**Calculated work function and mean nearest-neighbour distance of films with (10-11) faces**

Calculations with PBEsol, carried out in the unnamed plane-wave code, gave the work function and mean nearest-neighbour distance of 13 films with (10-11) faces shown in the table.

| crystal | crystal structure | film | work function (eV) | mean nearest-neighbour distance (Å) |
|---|---|---|---|---|
| TiO(10-11) | P-62m | 9.5 Å | 3.511 | 1.964 |
| Mo2O3(10-11) | – | 10 Å, O at the surface | 3.967 | 1.987 |
| Ti6NO(10-11) | P-31c | 8.0 Å | 3.275 | 2.024 |
| Zr13Sn2O10(10-11) | – | 12 Å, Sn at the surface | 3.706 | 2.177 |
| Zr3O2(10-11) | – | 12 Å, Zr at the surface | 2.948 | 2.184 |
| AlGaFe3(10-11) | R-3m | 12.5 Å | 4.368 | 2.410 |
| CoRh(10-11) | R-3m | 6.7 Å | 4.895 | 2.456 |
| Pd4Mo(10-11) | R-3m | 4.7 Å | 4.942 | 2.584 |
| Ir3W(10-11) | P6_3/mmc | 6.4 Å | 5.049 | 2.608 |
| Ti(10-11) | P6/mmm | 11.4 Å | 4.047 | 2.630 |
| Ag2Pd7(10-11) | P-31m | 10.6 Å | 4.945 | 2.692 |
| AgAu4(10-11) | R-3m | 5.0 Å | 5.145 | 2.752 |
| Te(10-11) | – | 10 Å, Te at the surface | 4.381 | 2.887 |

When the crystals were compared pairwise, the one with the larger mean nearest-neighbour distance usually also had the larger work function. For Te(10-11) and Ir3W(10-11), the relation was reversed: Te(10-11) had the larger mean nearest-neighbour distance (2.887 Å, compared with 2.608 Å), yet its work function (4.381 eV) was smaller than that of Ir3W(10-11) (5.049 eV).

A further exception was found for Zr3O2(10-11) and Mo2O3(10-11). Although the mean nearest-neighbour distance of Zr3O2(10-11) was larger (2.184 Å vs. 1.987 Å), its work function of 2.948 eV was smaller than the 3.967 eV of Mo2O3(10-11). A mean work function of 3.481 eV was found for the 5 crystals that contain oxygen, against 4.721 eV for the others.